### Calculated formation energies of crystals that contain gallium

For 14 crystals that contain gallium, the formation energies were calculated with ABINIT at the PBEsol level and are given in the table. Unlike the other columns, the mean atomic mass is not calculated but taken from the formula.

| crystal | mean atomic mass (u) | formation energy (eV/atom) |
|---|---|---|
| GaAl3N4 (Pm) | 26 | -1.2915 |
| GaAlAs2 (Cm) | 62 | -0.3714 |
| Mg2GaCuS4 (I-42m) | 39 | -0.9948 |
| YScGaN3 (I4mm) | 41 | -1.2661 |
| AlGaIn4N6 (P3) | 53 | -0.3270 |
| GaAuO2 (R-3m) | 75 | -1.2199 |
| Ga2InAs2P (I-4m2) | 73 | -0.2717 |
| AlGa2InO6 (P-3m1) | 38 | -2.0436 |
| AlGaIn2O6 (R3) | 42 | -2.0033 |
| AlGaAsP (P3m1) | 51 | -0.4284 |
| AlGaInN3 (C2/m) | 42 | -0.3783 |
| AlGa3Bi2SbP (Cm) | 101 | -0.0595 |
| Ga3P2N (Cmc2_1) | 48 | -0.3880 |
| GaH3NF3 (Aem2) | 18 | -1.6523 |

A higher formation energy usually goes together with a higher mean atomic mass in this table. This does not hold for AlGaInN3 and GaAuO2: AlGaInN3 has the higher formation energy of the two, -0.3783 eV/atom compared with -1.2199 eV/atom, while its mean atomic mass of 42 u is lower than the 75 u of GaAuO2. Separating the 3 crystals that contain oxygen from the others gives mean formation energies of -1.7556 eV/atom and -0.6754 eV/atom, respectively. The highest formation energy in the table is that of AlGa3Bi2SbP, -0.0595 eV/atom, and the lowest is that of AlGa2InO6, -2.0436 eV/atom.